# Crystals of space group R-3m: minimum direct gaps

The minimum direct gaps shown below were not measured but calculated, with B3LYP in VASP 6.6.1, for 7 crystals of space group R-3m. For these calculations we started from crystal structures that had been relaxed with PBE. The mean atomic mass in the table is not a result of the calculations. It follows directly from the chemical formula.

| crystal | minimum direct gap (eV) | mean atomic mass (u) |
|---|---|---|
| Ge2TeSe | 1.13 | 87.96 |
| TiSn3S8 | 1.74 | 55.04 |
| ZrSn3S8 | 1.94 | 58.65 |
| HfSn3S8 | 2.00 | 65.92 |
| NaLaO2 | 3.82 | 48.47 |
| LaCuO2 | 4.53 | 58.61 |
| LaAgO2 | 4.80 | 69.69 |

If we compare the minimum direct gap with the mean atomic mass, no clear pattern appears in these data. The series TiSn3S8 1.74 eV, ZrSn3S8 1.94 eV, HfSn3S8 2.00 eV replaces one element by the next one down its group, and the minimum direct gap increases with each replacement. If we sort the table by minimum direct gap, LaAgO2 comes out on top with 4.80 eV, and Ge2TeSe sits at the bottom with 1.13 eV. The mean minimum direct gap is 4.38 eV for the 3 crystals that contain lanthanum and 1.70 eV for the crystals that remain.